Calculations with SevenNet-0 in SevenNet 0.13.0 provide the change in volume per atom, substitution energy and distance to the site's neighbours of the 12 point defects in crystals that contain germanium shown in the table below.

| crystal | crystal structure | defect | change in volume (%) | substitution energy (eV) | mean distance to neighbours (Å) |
|---|---|---|---|---|---|
| SiGeO4 | C222_1 | F-doped, cell of 24 atoms | 6.99 | 0.9 | 2.100 |
| Si2GeO6 | C2 | Al-doped, cell of 36 atoms | 1.76 | 1.8 | 1.752 |
| GeSn3O8 | P2 | In-doped, cell of 24 atoms | 1.60 | 1.4 | 2.182 |
| MoSiGe | I4mm | Nb-doped, cell of 27 atoms | 1.09 | 0.1 | 2.708 |
| WGe2 | Immm | Ta-doped, +0.8% biaxial strain in the (100) plane, cell of 27 atoms | 0.70 | -0.5 | 2.788 |
| Si9Ge7 | P3m1 | Al-doped, cell of 48 atoms | 0.64 | 0.2 | 2.482 |
| NiPdSiGe | Pmc2_1 | Cu-doped, cell of 32 atoms | 0.61 | 0.8 | 2.479 |
| FeCu2GeS4 | I-42m | Nb-doped, cell of 32 atoms | 0.55 | -0.8 | 2.348 |
| Si5Ge3 | P3m1 | Ga-doped, cell of 32 atoms | 0.13 | 0.2 | 2.428 |
| Hf6Ni16Ge7 | Fm-3m | As-doped, cell of 29 atoms | 0.09 | 0.2 | 2.374 |
| Si5Ge | I-4m2 | P-doped, cell of 30 atoms | -0.38 | -0.1 | 2.395 |
| SiGe2 | C2/m | B-doped, cell of 24 atoms | -3.76 | 1.1 | 2.157 |

Within this set, the largest distance to the site's neighbours belongs to Ta-doped WGe2 (2.788 Å), while the smallest distance to the site's neighbours is found for Al-doped Si2GeO6 (1.752 Å). As a rule, though with some exceptions, the crystals with a larger distance to the site's neighbours are those with a lower substitution energy. One departure concerns Al-doped Si9Ge7 and Nb-doped FeCu2GeS4. With a distance to the site's neighbours of 2.482 Å, Al-doped Si9Ge7 exceeds Nb-doped FeCu2GeS4 (2.348 Å), while its substitution energy, at 0.2 eV, is higher than that of Nb-doped FeCu2GeS4, at -0.8 eV. A mean distance to the site's neighbours of 2.011 Å is found for the 3 crystals that contain oxygen, as against 2.462 Å for the rest of the table. Only neutral defects are treated here, and their energies are referenced to the pure elements with which atoms are exchanged.